Computed minimum direct gaps of crystals of space group P-4m2

This table holds the minimum direct gaps that I calculated for 17 crystals of space group P-4m2. The calculations were done with WC in PySCF 2.15.1. I took the crystal structures from a previous relaxation with PBEsol. I did not calculate the mean atomic mass. It is taken from the formula of each crystal.

| crystal | minimum direct gap (eV) | mean atomic mass (u) |
|---|---|---|
| AlBN2 | 2.93 | 16 |
| ScAlN2 | 2.84 | 25 |
| ScGaN2 | 2.73 | 36 |
| ScInN2 | 1.94 | 47 |
| AlGa7N8 | 1.86 | 39 |
| AlInP2 | 1.65 | 51 |
| GaAlP2 | 1.57 | 40 |
| CdZnS2 | 1.30 | 60 |
| InBN2 | 0.82 | 38 |
| ZnCdTe2 | 0.77 | 108 |
| Si3Ge | 0.76 | 39 |
| Cd2SeS | 0.63 | 84 |
| AlInAs2 | 0.62 | 73 |
| Al2SbAs | 0.59 | 63 |
| AlGa7As8 | 0.52 | 70 |
| InAlSb2 | 0.50 | 96 |
| Si3Sn | 0.50 | 51 |

- Down the group, the minimum direct gap drops from one member to the next: ScAlN2 2.84 eV, ScGaN2 2.73 eV, ScInN2 1.94 eV.
- On the whole, a larger minimum direct gap goes with a lower mean atomic mass in this table.
- An exception is ZnCdTe2: its minimum direct gap (0.77 eV) is larger than that of Si3Sn (0.50 eV), yet its mean atomic mass (108 u) is higher than that of Si3Sn (51 u).
- Comparing ScInN2 with InBN2 gives another exception. ScInN2 has the larger minimum direct gap, 1.94 eV compared with 0.82 eV. Its mean atomic mass, however, is higher, with 47 u for ScInN2 and 38 u for InBN2.
- With minimum direct gaps of 0.77 eV and 0.76 eV, ZnCdTe2 and Si3Ge are nearly alike in this respect, but not in mean atomic mass, which is 108 u and 39 u.